**Calculated onset of strong absorption and refractive index for crystals of space group P4/mmm**

Below are onset of strong absorption and refractive index of 7 crystals of space group P4/mmm. None of the values is measured. They were computed in VASP with PBEsol.

| crystal | onset of absorption above 10 per μm (eV) | long-wavelength refractive index |
|---|---|---|
| Ba2HfTiO6 | 3.0 | 2.4 |
| TaAlPb2O6 | 3.3 | 2.6 |
| LaYAl2O6 | 4.6 | 2.2 |
| Ca2ZrTiO6 | 3.3 | 2.3 |
| ZrTiPb2O6 | 3.0 | 2.8 |
| Ba2ZrHfO6 | 4.3 | 2.2 |
| SrCaZr2O6 | 4.3 | 2.2 |

The trend is negative. A higher refractive index usually comes with a lower onset of strong absorption. Compare TaAlPb2O6 with Ba2HfTiO6. The refractive index of TaAlPb2O6 is higher, at 2.6 against 2.4. The onset of strong absorption of TaAlPb2O6 is higher, at 3.3 eV against 3.0 eV. This breaks the trend. Split the table by whether the crystals contain titanium. The 3 that do average 2.5 in refractive index. The rest average 2.3.